For 14 crystals that contain aluminium we list here the transverse speed of sound and bulk modulus, which were obtained from calculations with EAM, carried out in LAMMPS 22 Jul 2025. The mean atomic mass in the table is not a result of the calculations but follows directly from the chemical formula.

<table>
<tr><th>crystal</th><th>structure</th><th>transverse speed of sound (km/s)</th><th>mean atomic mass (u)</th><th>bulk modulus (GPa)</th></tr>
<tr><td>AlPb3</td><td>Cu3Au type</td><td>1.178</td><td>162</td><td>54.0</td></tr>
<tr><td>TiAl5</td><td>P-3m1</td><td>2.766</td><td>30</td><td>76.1</td></tr>
<tr><td>Al5Ni</td><td>P4/mmm</td><td>3.022</td><td>32</td><td>80.9</td></tr>
<tr><td>TiAl2Ag</td><td>R3m</td><td>2.198</td><td>52</td><td>83.0</td></tr>
<tr><td>Al7Ag</td><td>R-3m</td><td>2.708</td><td>37</td><td>83.9</td></tr>
<tr><td>Al2Cu5Pt</td><td>R-3m</td><td>1.684</td><td>71</td><td>98.1</td></tr>
<tr><td>Ti2Al5Pt</td><td>P2</td><td>2.474</td><td>53</td><td>102.3</td></tr>
<tr><td>Al4Pt</td><td>I4/mmm</td><td>2.495</td><td>61</td><td>103.5</td></tr>
<tr><td>Al3Cu</td><td>Cu3Au type</td><td>3.219</td><td>36</td><td>103.8</td></tr>
<tr><td>AlNiCu2Ag</td><td>Pm</td><td>2.008</td><td>64</td><td>113.6</td></tr>
<tr><td>Zr3Al3NiCu2</td><td>P-62m</td><td>2.272</td><td>60</td><td>119.5</td></tr>
<tr><td>AlPd3</td><td>Cu3Au type</td><td>2.137</td><td>87</td><td>152.9</td></tr>
<tr><td>AlFeCo2</td><td>Heusler</td><td>3.087</td><td>50</td><td>173.4</td></tr>
<tr><td>Ta3AlCo8</td><td>C2/m</td><td>2.364</td><td>87</td><td>206.7</td></tr>
</table>

The mean atomic mass broadly moves against the transverse speed of sound, so that crystals whose transverse speed of sound is higher tend to have a mean atomic mass that is lower. A departure from this tendency is seen for Al4Pt and TiAl2Ag. Of the two, Al4Pt has the higher transverse speed of sound, 2.495 km/s compared with 2.198 km/s, whereas its mean atomic mass, 61 u, is higher than the 52 u of TiAl2Ag. Of the crystals listed, Al3Cu has the highest transverse speed of sound, 3.219 km/s, and AlPb3 the lowest, at 1.178 km/s.